## Effective electron mass and band gap of crystals that contain nickel

The following data cover 7 crystals that contain nickel. For each crystal they give the effective electron mass and band gap, calculated with PBE in CP2K 2026.2. The geometries used here come from an earlier relaxation with PBEsol.

| crystal | electron mass (mₑ) | band gap (eV) |
|---|---|---|
| ZrNiSn (half-Heusler) | 0.55 | 0.56 |
| ZrTiNi2Sn2 (P-4m2) | 0.64 | 0.51 |
| HfNiSi (half-Heusler) | 0.65 | 0.74 |
| Hf2NiPtGe2 (R3m) | 0.81 | 0.82 |
| GeNi2O4 (spinel) | 0.81 | 1.00 |
| Zr2NiPtSn2 (R3m) | 0.88 | 0.77 |
| TiNiSi (half-Heusler) | 0.89 | 0.81 |

The data show a tendency for the band gap and the effective electron mass to move together. A crystal with a larger band gap mostly has a larger effective electron mass. The trend does not hold for GeNi2O4 relative to TiNiSi. The band gap is larger for GeNi2O4 (1.00 eV) than for TiNiSi (0.81 eV). The effective electron mass of GeNi2O4 (0.81 mₑ) is nonetheless smaller than that of TiNiSi (0.89 mₑ). TiNiSi shows the largest effective electron mass in the table, with 0.89 mₑ. ZrNiSn lies at the other end, with 0.55 mₑ. A known tendency of PBE is to give band gaps below the measured ones.